Effective hole mass, mean nearest-neighbour distance and density of crystals that contain aluminium

For 10 crystals that contain aluminium, the effective hole mass, mean nearest-neighbour distance and density below were calculated with PBEsol using GPAW 26.7.0.

```
crystal,structure,hole mass (mₑ),mean nearest-neighbour distance (Å),density (g/cm³)
BaZrAl2O6,P4/mmm,2.029,2.001,6.0
Al2Ga2CdHgTe8,C2,0.227,2.659,5.7
La2ScAlO6,P-6m2,2.086,2.045,5.2
Ga3AlAs4,Amm2,0.101,2.461,4.8
Al3In2SbAs4,R3m,0.126,2.530,4.6
Li4Al2Ga2Te5Se3,P1,0.420,2.515,4.2
Al2GaAs3,I-4m2,0.179,2.460,4.2
LuScAl2S6,P2_1/c,0.560,2.359,4.0
AlInS3,P6_3/mmc,0.766,2.417,3.9
Al5As2P3,Imm2,0.298,2.389,2.9
```

A larger effective hole mass tends to go with a smaller mean nearest-neighbour distance. The tendency fails for Al2Ga2CdHgTe8 compared with Ga3AlAs4: effective hole mass 0.227 mₑ against 0.101 mₑ, yet mean nearest-neighbour distance 2.659 Å against 2.461 Å, so its mean nearest-neighbour distance is larger despite its larger effective hole mass.